## Point defects in crystals that contain tellurium and their maximum gap near the Fermi level and substitution energy

The table below lists 14 point defects in crystals that contain tellurium with their maximum gap near the Fermi level and substitution energy. All values were calculated with r2SCAN+D3(BJ)-ATM in the unnamed plane-wave code.

| crystal | crystal structure | defect | max. gap near the Fermi level (eV) | substitution energy (eV) |
|---|---|---|---|---|
| ZnCu2SiTe4 | I-42m | S-doped, cell of 32 atoms | 0.51 | −0.639 |
| GeBiTe3 | P-31m | Se-doped, cell of 30 atoms | 0.72 | −0.278 |
| Bi2Te3 | R-3m | Se-doped, cell of 35 atoms | 0.70 | −0.269 |
| Ga4SnSb2Te | I-42m | Se-doped, cell of 32 atoms | 0.37 | −0.260 |
| ZnTe | zinc blende | Be-doped, cell of 32 atoms | 1.99 | 0.277 |
| MgCu2GeTe4 | I-42m | Pd-doped, cell of 32 atoms | 0.22 | 0.314 |
| InCuTe2 | I-42d | Cd-doped, cell of 32 atoms | 0.38 | 0.322 |
| CdTe | wurtzite | Hg-doped, cell of 36 atoms | 1.14 | 0.751 |
| ZrGeTe4 | Cmc2_1 | Sb-doped, cell of 36 atoms | 0.39 | 0.961 |
| Bi2TeI | R-3m | P-doped, cell of 32 atoms | 0.49 | 1.008 |
| Mg2Zn2Hg3Te7 | Cm | Ga-doped, cell of 28 atoms | 0.67 | 1.039 |
| Ga2CuAgTe2Se2 | C2 | Sb-doped, cell of 40 atoms | 0.48 | 1.125 |
| Mo2Te3Se | P3m1 | Bi-doped, cell of 24 atoms | 0.42 | 1.952 |
| Sb2TeSe2 | R3m | Si-doped, cell of 35 atoms | 0.47 | 2.212 |

In this table there is no clear relation between maximum gap near the Fermi level and substitution energy. Averaged over the 3 crystals that contain selenium, the substitution energy is 1.763 eV, compared with 0.293 eV for the rest. We consider neutral defects only, with energies for atoms exchanged with the pure elements.